Calculated density, elastic constant C13, elastic constant C11 and elastic constant C12 for crystals of space group R3m

For 12 crystals of space group R3m, we calculated the density, elastic constant C13, elastic constant C11 and elastic constant C12 with PBEsol in the unnamed code, and the results are gathered in the table below.

| crystal | density (g/cm³) | C13 (GPa) | C11 (GPa) | C12 (GPa) |
|---|---|---|---|---|
| NaScNCl | 3.1 | 25.33 | 172.2 | 54.64 |
| Ge4TeSe3 | 5.9 | 29.57 | 107.1 | 25.56 |
| Al2BiP | 4.8 | 31.29 | 99.8 | 38.95 |
| Cd3HgSe3S | 6.1 | 39.13 | 79.5 | 43.48 |
| Zn2CdHgSe4 | 6.2 | 39.33 | 84.3 | 41.34 |
| Zn5TeSeS3 | 4.9 | 39.80 | 110.5 | 49.22 |
| Al5SbAsP3 | 3.1 | 40.08 | 134.2 | 47.31 |
| AlGa3InP5 | 4.0 | 41.55 | 148.2 | 48.96 |
| CuGeAsSe | 5.6 | 43.34 | 109.5 | 61.48 |
| Ga3B2P5 | 3.9 | 50.03 | 194.1 | 53.38 |
| InBP2 | 4.4 | 60.24 | 120.3 | 48.36 |
| TiTaC | 10.1 | 119.14 | 364.8 | 137.80 |

There is a general tendency for the elastic constant C11 to be higher in crystals whose elastic constant C12 is higher. An exception appears with CuGeAsSe and AlGa3InP5. The elastic constant C11 of CuGeAsSe is lower (109.5 GPa, against 148.2 GPa for AlGa3InP5), even though CuGeAsSe has the higher elastic constant C12 (61.48 GPa, against 48.96 GPa). The 5 crystals that contain selenium have a mean elastic constant C11 of 98.2 GPa, while the others have a mean of 176.2 GPa. For the elastic constant C11, the two extremes are TiTaC, at 364.8 GPa, and Cd3HgSe3S, at 79.5 GPa.